**Crystals that contain vanadium: mean nearest-neighbour distance, maximum zone-centre phonon frequency without LO shift and density**

I calculated the mean nearest-neighbour distance, maximum zone-centre phonon frequency without LO shift and density for 15 crystals that contain vanadium with SevenNet-0, using SevenNet 0.13.0, and put the results in the table below. Bear in mind that some of these crystals exist only on paper, and calculations like these don't show which ones can be made.

```
crystal             mean nearest-neighbour distance (Å)  max. phonon at Γ, no LO shift (cm⁻¹)  density (g/cm³)
ZrVGe4 (F222)                                     2.698                                 232.3             7.23
Zr2VW3 (Cmmm)                                     2.668                                 296.5            12.32
TaNbV4 (F-43m)                                    2.667                                 164.4             8.73
V3Mo (Fm-3m)                                      2.631                                 164.2             7.37
V3Cr5 (P4/mmm)                                    2.474                                 282.8             7.12
V2CoRuSi2 (R-3m)                                  2.379                                 321.1             6.04
HfVCo2Si2 (Pmc2_1)                                2.375                                 424.2             8.40
HfNb2V3N6 (P3m1)                                  2.114                                 687.8             8.44
Na2VNiO4 (C2/m)                                   2.075                                 575.6             4.30
VBiO3 (R3m)                                       2.043                                 463.8             7.58
Ca2VFeO6 (P4/mmm)                                 2.040                                 703.5             4.10
HfTi2VO8 (Cmm2)                                   1.939                                 761.3             5.61
TiVO4 (P-42_1m)                                   1.895                                 702.1             4.24
VAlO4 (P-42_1m)                                   1.834                                 894.6             3.96
YV2GaO8 (I-4)                                     1.832                                 796.5             4.77
```

Going up in density, the mean nearest-neighbour distance mostly goes up as well: a higher density tends to come with a larger mean nearest-neighbour distance. HfNb2V3N6 and ZrVGe4 go against it. The density of HfNb2V3N6 is higher than that of ZrVGe4 (8.44 g/cm³ and 7.23 g/cm³), but the mean nearest-neighbour distance of HfNb2V3N6 is smaller: 2.114 Å compared with 2.698 Å. VBiO3 also goes against the trend when compared with V2CoRuSi2. Its density is higher at 7.58 g/cm³ against 6.04 g/cm³, while its mean nearest-neighbour distance is smaller at 2.043 Å against 2.379 Å. The highest density here belongs to Zr2VW3, at 12.32 g/cm³. The lowest density belongs to VAlO4, at 3.96 g/cm³. Split the table by whether the crystals contain oxygen: the 7 that do average 4.94 g/cm³ in density, the others 8.21 g/cm³.